Each row is one of 18 crystals of three elements. The columns give the transverse speed of sound, maximum zone-centre phonon frequency without LO shift and minimum optical phonon frequency. These are calculated values (HISS, the unnamed code).

| crystal | structure | transverse speed of sound (km/s) | max. phonon at Γ, no LO shift (cm⁻¹) | min. optical phonon at Γ (cm⁻¹) |
|---|---|---|---|---|
| Ti2VC3 | Immm | 6.628 | 743.80 | 233.4 |
| In3BN4 | P-43m | 3.716 | 728.28 | 135.8 |
| HfTi2C3 | Immm | 5.151 | 719.31 | 211.4 |
| HfCdN2 | P3m1 | 2.768 | 701.19 | 70.9 |
| Be4CdTe5 | I-4m2 | 2.577 | 530.95 | 44.4 |
| Y3GaO | Pm-3m | 3.044 | 437.13 | 106.6 |
| Y3AlO | Pm-3m | 3.396 | 420.47 | 158.5 |
| Y3InO | Pm-3m | 2.884 | 389.67 | 115.9 |
| Mg2Sc6N | Fm-3m | 4.147 | 387.83 | 61.9 |
| TiAlPt2 | P4/mmm | 2.746 | 380.16 | 82.9 |
| BaMgSi3 | I-4m2 | 1.865 | 341.33 | 119.2 |
| Mg2Sc6O | Fm-3m | 3.967 | 334.31 | 50.4 |
| BaMgAl3 | I-4m2 | 3.511 | 323.04 | 112.8 |
| TaW2Mo | Heusler | 2.660 | 238.95 | 179.7 |
| TiAlAg2 | P4/mmm | 2.163 | 236.61 | 83.1 |
| BaMgGa3 | I-4m2 | 2.696 | 231.85 | 85.5 |
| ZnCd3Te4 | P3m1 | 1.741 | 184.88 | 27.2 |
| CsBaBr3 | Pnma | 1.235 | 147.49 | 16.5 |

The transverse speed of sound is highest for Ti2VC3 (6.628 km/s) and lowest for CsBaBr3 (1.235 km/s). As a rule, a higher transverse speed of sound comes with a higher maximum zone-centre phonon frequency without LO shift. There may be exceptions. Not all crystals follow it. BaMgAl3 has a higher transverse speed of sound than Be4CdTe5, 3.511 km/s versus 2.577 km/s. Its maximum zone-centre phonon frequency without LO shift, however, is lower: 323.04 cm⁻¹ versus 530.95 cm⁻¹. Compare Mg2Sc6O with HfCdN2 as well. The transverse speed of sound is 3.967 km/s for Mg2Sc6O and 2.768 km/s for HfCdN2. So Mg2Sc6O has the higher transverse speed of sound. But the maximum zone-centre phonon frequency without LO shift of Mg2Sc6O (334.31 cm⁻¹) is lower than that of HfCdN2 (701.19 cm⁻¹). This is a further exception. Of the crystals listed, 4 contain titanium. Their transverse speed of sound averages 4.172 km/s, against 2.872 km/s for the others.